Crystals that contain fluorine compared by band gap and formation energy

The table lists 8 crystals that contain fluorine with their band gap and formation energy. All values come from vdW-DF-C09 calculations run in SIESTA 5.4.2.

| crystal | structure | band gap (eV) | formation energy (eV/atom) |
|---|---|---|---|
| HfNF | half-Heusler | 3.84 | −2.72 |
| InF3 | R-3c | 3.76 | −2.53 |
| InF3 | ReO3 type | 3.31 | −2.45 |
| ZrNF | half-Heusler | 3.13 | −2.70 |
| BaSrCl2F2 | R-3m | 3.77 | −3.43 |
| Na2PdF4 | P2_1/c | 0.95 | −2.27 |
| CaPbF6 | Fm-3m | 3.15 | −2.79 |
| TiNF | half-Heusler | 1.58 | −2.26 |

In the table, HfNF has the largest band gap. That value is 3.84 eV. At the other end sits Na2PdF4, with 0.95 eV. The band gap and the formation energy tend to go opposite ways. A larger band gap usually comes with a lower formation energy. There can be exceptions. Compare InF3 (R-3c) with CaPbF6. The band gap is 3.76 eV for InF3 (R-3c) and 3.15 eV for CaPbF6. The formation energy is −2.53 eV/atom for InF3 (R-3c) and −2.79 eV/atom for CaPbF6. So here the trend breaks, since the formation energy of InF3 (R-3c) is higher. HfNF and BaSrCl2F2 almost match in band gap: 3.84 eV against 3.77 eV. In formation energy they differ clearly: −2.72 eV/atom against −3.43 eV/atom. In the series TiNF 1.58 eV, ZrNF 3.13 eV, HfNF 3.84 eV, one element is swapped for the next one down its group. Each swap raises the band gap.